**Product of resistivity and mean free path, density of states near the Fermi level and Drude plasma energy of elemental crystals**

For this table we took 10 elemental crystals and ran r2SCAN calculations in VASP 6.6.1 to get their product of resistivity and mean free path, density of states near the Fermi level and Drude plasma energy. The structures we used had already been relaxed with PBE, a different method from the one used here.

```
crystal	structure	resistivity × mean free path (×10⁻¹⁶ Ω m²)	DOS within 0.2 eV of the Fermi level (states/eV per atom)	Drude plasma energy (eV)
Rb	bcc	25.6	0.8	3.9
Li	bcc	9.4	0.4	7.0
Ag	fcc	8.6	0.3	9.2
Au	bcc	8.5	0.3	9.2
In	I4/mmm	7.4	0.4	10.4
Mo	bcc	6.3	0.6	8.6
Pd	fcc	4.6	2.1	7.1
Ir	fcc	3.8	0.9	10.6
Pt	fcc	3.7	1.8	8.6
Ru	fcc	3.6	1.1	10.6
```

As a tendency rather than a strict rule, the crystals with the higher densities of states near the Fermi level had the smaller products of resistivity and mean free path. Take Rb and Au. Rb had a higher density of states near the Fermi level (0.8 states/eV per atom vs. 0.3 states/eV per atom) but a larger product of resistivity and mean free path (25.6 ×10⁻¹⁶ Ω m² vs. 8.5 ×10⁻¹⁶ Ω m²), which went against the trend.